**Crystals of space group I-4 and their calculated volume per atom and density**

For 8 crystals of space group I-4, the table gives the volume per atom and density. These are calculated values, obtained with SevenNet-l3i5 in SevenNet. The mean atomic mass is not a result of the calculations. It follows directly from the formula of each crystal.

```
crystal    volume per atom (Å³)  mean atomic mass (u)  density (g/cm³)
ZrHfTi2O8                 10.94                    41              6.2
LaScNb2O8                 12.93                    41              5.3
TaOsSb2O8                 13.28                    62              7.7
GaInCu2S4                 20.37                    55              4.5
LiGeBO4                   10.39                    22              3.5
LiZnPS4                   21.97                    33              2.5
LuYV2O8                   11.92                    41              5.7
ZrHf2TiO8                 11.19                    52              7.7
```

Crystals with a higher density mostly have a higher mean atomic mass as well. ZrHfTi2O8 and GaInCu2S4 go against this. Although ZrHfTi2O8 has the higher density of the two (6.2 g/cm³ and 4.5 g/cm³), its mean atomic mass of 41 u is lower than the 55 u of GaInCu2S4. Although the atoms of GaInCu2S4 are heavier, it is the less dense of the two. The reason is that they take up more room: 20.37 Å³ per atom against 10.94 Å³ for ZrHfTi2O8.